This section reports calculated values of the density, density of states near the Fermi level and Fermi velocity for 6 crystals of space group I4_1/amd. All calculations were carried out in VASP at the r2SCAN level.

```
crystal  density (g/cm³)  DOS within 0.2 eV of the Fermi level (states/eV per atom)  mean Fermi velocity (×10⁵ m/s)
Pb                 10.71                                                       0.56                           12.57
Sn                  7.17                                                       0.44                           13.45
Sb                  6.96                                                       0.50                           14.53
AlAg                6.80                                                       0.34                           10.34
LiAg                5.94                                                       0.31                            9.20
Si                  3.07                                                       0.34                           13.11
```

The density of states near the Fermi level ranges from 0.31 states/eV per atom for LiAg to 0.56 states/eV per atom for Pb. The density and the density of states near the Fermi level show a broad tendency to go together. Crystals with a higher density mostly also have a higher density of states near the Fermi level. A counterexample is provided by Sn and Sb. The former has the higher density, 7.17 g/cm³ as opposed to 6.96 g/cm³, but the lower density of states near the Fermi level, 0.44 states/eV per atom as opposed to 0.50 states/eV per atom.